The table below lists the maximum atomic spin moment, distance to the site's neighbours and maximum gap near the Fermi level of 14 point defects in crystals that contain oxygen. All values were calculated with PBEsol in VASP.

```
crystal     crystal structure                      defect  max. spin moment of an atom (μB)  mean distance to neighbours (Å)  max. gap near the Fermi level (eV)
Cu2O                    Pn-3m  Mn-doped, cell of 24 atoms                               3.8                            1.877                               0.271
ZnO                  wurtzite   N-doped, cell of 36 atoms                               0.2                            1.929                               0.539
Ni2SiO4                spinel  Ge-doped, cell of 28 atoms                               1.6                            1.790                               0.589
MgZn4O5                   R3m                     6.67% N                               0.4                            1.995                               0.825
AlCuO2               P6_3/mmc   P-doped, cell of 32 atoms                               0.3                            2.219                               1.200
InGaZnO4                  R3m  Sr-doped, cell of 28 atoms                               0.1                            2.420                               1.379
MgZnO2                   C2/m   P-doped, cell of 32 atoms                               0.2                            2.346                               1.477
MgTiO3                   C2/m   P-doped, cell of 30 atoms                               0.3                            2.147                               1.538
MgZnSiO4                 Imma  Cu-doped, cell of 28 atoms                               0.6                            2.090                               2.068
ZrTi2Pb3O9                 Pm  Sb-doped, cell of 30 atoms                               0.3                            2.123                               2.209
LaAl2BiO6                 R32  Ti-doped, cell of 40 atoms                               0.9                            2.081                               2.249
SrLaAlO4                 I4mm   N-doped, cell of 35 atoms                               0.5                            2.011                               2.253
CsSbP2O8                  P-3                     4.17% N                               0.5                            1.592                               2.738
Si2GeO6                    C2                     4.17% N                               0.6                            1.768                               3.107
```

In general, the distance to the site's neighbours tends to be smaller where the maximum atomic spin moment is larger. This is a tendency, not a strict rule. An exception to this tendency is formed by Cu-doped MgZnSiO4 and N-doped ZnO. The maximum atomic spin moment of Cu-doped MgZnSiO4 is larger (0.6 μB against 0.2 μB), yet its distance to the site's neighbours (2.090 Å) is larger than that of N-doped ZnO (1.929 Å). Another exception is seen when Ti-doped LaAl2BiO6 is compared with CsSbP2O8 with 4.17% N. Although the maximum atomic spin moment of Ti-doped LaAl2BiO6 is larger (0.9 μB versus 0.5 μB), the distance to the site's neighbours of Ti-doped LaAl2BiO6 is larger, with 2.081 Å against 1.592 Å. The smallest distance to the site's neighbours in this set, 1.592 Å, belongs to CsSbP2O8 with 4.17% N, and the largest distance to the site's neighbours, 2.420 Å, belongs to Sr-doped InGaZnO4.